**Crystals that contain manganese: magnetocrystalline anisotropy energy, mean nearest-neighbour distance and orbital moment of the most magnetic element**

I ran PBEsol calculations in GPAW 26.7.0 on 8 crystals that contain manganese to get their magnetocrystalline anisotropy energy, mean nearest-neighbour distance and orbital moment of the most magnetic element. The table gives the results.

```
crystal,"magnetic anisotropy, positive for an easy axis (meV/atom)",mean nearest-neighbour distance (Å),orbital moment of the most magnetic element (μB)
MnCo (CsCl type),0.0000,2.4392,0.027
Ti2MnAl2FePt2 (P-4m2),-0.0445,2.5963,-0.010
MnFe3Co2 (P-3m1),-0.0199,2.4265,0.062
Mn3FeIr12 (Im-3m),0.0000,2.6618,0.126
Mn2Al3Co (P4/mmm),0.1098,2.5094,0.043
Mn3Ga (Cu3Au type),0.0000,2.5432,0.015
MnIr3 (Cu3Au type),0.0000,2.6677,0.121
Mn2AlCo4Ge (P4/mmm),0.0022,2.4438,0.026
```

I see no clear relation between the mean nearest-neighbour distance and the orbital moment of the most magnetic element in this table. In this set the mean nearest-neighbour distance is smallest for MnFe3Co2 (2.4265 Å) and largest for MnIr3 (2.6677 Å).